**Calculated defect formation energy and outward shift of the neighbours of point defects in crystals that contain tin**

For this exercise I calculated the defect formation energy and outward shift of the neighbours of 9 point defects in crystals that contain tin with MACE-MPA-0, running MACE, and collected the results in the table below.

```
crystal     crystal structure                                               defect  defect formation energy (eV)  mean outward shift of neighbours (Å)
ZnSnN2                  P-6m2  N vacancy (next to 3 Sn and 2 Zn), cell of 31 atoms                         0.087                                 -0.07
SiGeSn2                   R3m                  Si-on-Ge antisite, cell of 28 atoms                         0.250                                 -0.05
Hf2SiSnO8                Cmm2    Si-on-Hf antisite (site 1 of 2), cell of 24 atoms                         4.241                                 -0.19
Nb4Sn3                 I4/mmm          Nb vacancy (10-fold site), cell of 34 atoms                         1.970                                 -0.03
HfTiSn2S8                C2/m  S vacancy (next to 2 Sn and 1 Ti), cell of 23 atoms                         0.936                                  0.22
Sr4SnO6                  R-3c           Sr vacancy (6-fold site), cell of 43 atoms                         5.162                                  0.13
Si3GeSn2N8                 Pm            N vacancy (site 7 of 8), cell of 27 atoms                         0.713                                  0.77
Hf2Sn2SeS7                 Cm            S vacancy (site 4 of 5), cell of 23 atoms                         1.210                                  0.17
Si2Ge3Sn                 P3m1    Sn-on-Si antisite (site 2 of 2), cell of 24 atoms                         0.116                                  0.17
```

I find no clear connection between outward shift of the neighbours and defect formation energy among these crystals. Of all entries, the Sr vacancy in Sr4SnO6 has the highest defect formation energy, at 5.162 eV, and the N vacancy in ZnSnN2 the lowest, at 0.087 eV.

I treat the defects as neutral and take the pure elements as the source and sink for exchanged atoms.